Calculated effective hole mass and minimum direct gap for crystals that contain lithium

This table holds effective hole mass and minimum direct gap of 13 crystals that contain lithium, each computed with SCAN using VASP. Relaxation was done separately, with PBE, ahead of these calculations.

```
crystal    structure  hole mass (mₑ)  minimum direct gap (eV)
LiBiO3           R-3           3.457                     1.61
Li2CoRhO4       C2/m           2.958                     1.78
Li2ZrMoO6         R3           2.151                     3.02
Li2TiMoO6         R3           2.055                     3.03
Li2HfMoO6         R3           1.954                     2.86
LiNbO3           R3c           1.934                     3.93
Li6ZnO4     P4_2/nmc           1.931                     4.14
Li6CdO4     P4_2/nmc           1.868                     3.25
Li2AlAgN2     Pmn2_1           1.768                     0.70
Li2PdH4       I4/mmm           1.432                     2.34
LiTa2AgO6       Cmmm           0.977                     1.91
Li2ZnSnS4     Pmn2_1           0.794                     2.20
Li2ZnSnS4        I-4           0.638                     2.52
```

Li6ZnO4 has the largest minimum direct gap (4.14 eV), Li2AlAgN2 the smallest (0.70 eV). This table shows no consistent relation between the minimum direct gap and the effective hole mass. Going down the group in Li2TiMoO6 3.03 eV, Li2ZrMoO6 3.02 eV, Li2HfMoO6 2.86 eV, the minimum direct gap goes down at each step.